**Volume per atom and density: values for crystals of two elements**

Listed here are 19 crystals of two elements with their volume per atom and density. The values were calculated with PET-MAD-S 1.6, using UPET. Unlike the other columns, the mean atomic mass comes from the formula rather than from the calculations.

| crystal | structure | mean atomic mass (u) | volume per atom (Å³) | density (g/cm³) |
|---|---|---|---|---|
| In2Bi | P-6m2 | 146 | 28.680 | 8.5 |
| Hg2F | CdI2 type | 140 | 18.975 | 12.3 |
| In7Sn | P-6m2 | 115 | 26.203 | 7.3 |
| RhRu | P-3m1 | 102 | 13.630 | 12.4 |
| CoSb2 | Pnnm | 101 | 20.209 | 8.3 |
| YAg | CsCl type | 98 | 23.974 | 6.8 |
| Ta4N5 | I4/m | 88 | 11.233 | 13.0 |
| RuGe2 | I4/mcm | 82 | 15.448 | 8.8 |
| NbGa3 | I4/mmm | 76 | 15.659 | 8.0 |
| CdS | wurtzite | 72 | 25.352 | 4.7 |
| TiMo | Cmmm | 72 | 15.988 | 7.5 |
| Sn3N4 | P31c | 59 | 16.985 | 5.8 |
| MoC | Cmcm | 54 | 11.332 | 7.9 |
| Sc2Si | P-62m | 39 | 20.049 | 3.3 |
| Ti2N | rutile | 37 | 12.292 | 4.9 |
| ScP2 | P6/mmm | 36 | 16.342 | 3.6 |
| Si7Ge | Pm | 34 | 20.486 | 2.7 |
| ScAl3 | Cu3Au type | 31 | 17.205 | 3.0 |
| Si2C | P3m1 | 23 | 12.743 | 3.0 |

As a rule, though not without exceptions, the crystals whose mean atomic mass is higher also have the higher density. The tendency does not hold for In7Sn and RuGe2. With a mean atomic mass of 115 u, In7Sn exceeds RuGe2 (82 u), while its density of 7.3 g/cm³ is lower than the 8.8 g/cm³ of RuGe2.

That In7Sn is less dense than RuGe2 while having heavier atoms is explained entirely by the greater room its atoms occupy, 26.203 Å³ per atom compared with 15.448 Å³. Density is mean atomic mass over volume per atom. Crystals that contain silicon, 3 in number, show a mean density of 3.0 g/cm³, compared with 7.7 g/cm³ for the rest.